## Formation energy and mean nearest-neighbour distance for a set of crystals that contain hafnium

This table holds calculated formation energy and mean nearest-neighbour distance for 12 crystals that contain hafnium. The calculations were done in SevenNet at the SevenNet-0 level. One column, the mean atomic mass, comes from the formula rather than from the calculations.

```
crystal      structure  mean atomic mass (u)  formation energy (eV/atom)  mean nearest-neighbour distance (Å)
ZrHf2TiO8        I-42m                  52.0                       −3.38                                1.986
HfTiC2            R-3m                  62.6                       −0.92                                2.237
Hf3TiO8          I-42m                  59.3                       −3.43                                1.986
HfNbW2Mo4       P4/mmm                 127.9                       −0.15                                2.788
ZrHfO4          P2_1/c                  55.6                       −3.45                                2.099
Hf4NbC5           R-3m                  86.7                       −0.92                                2.302
HfCdO3              Cm                  67.8                       −2.46                                2.114
ZrHfO4            R-3m                  55.6                       −3.41                                2.202
HfNi2      cubic Laves                  98.6                       −0.49                                2.584
HfCoNiSi2         F222                  70.5                       −0.79                                2.370
HfTiO4            Pmmm                  48.4                       −3.28                                2.012
HfCdO3             R3c                  67.8                       −2.56                                2.104
```

No crystal in the table exceeds the formation energy of HfNbW2Mo4, which is −0.15 eV/atom, and none falls below that of ZrHfO4 (P2_1/c), which is −3.45 eV/atom. There is a tendency for the mean nearest-neighbour distance to be larger when the formation energy is higher. The tendency does not hold for ZrHf2TiO8 and ZrHfO4 (P2_1/c). With −3.38 eV/atom against −3.45 eV/atom, ZrHf2TiO8 has the higher formation energy, but with 1.986 Å against 2.099 Å, its mean nearest-neighbour distance is smaller. Averaged over the 7 crystals that contain oxygen, the formation energy is −3.14 eV/atom. The remaining crystals give a mean of −0.65 eV/atom.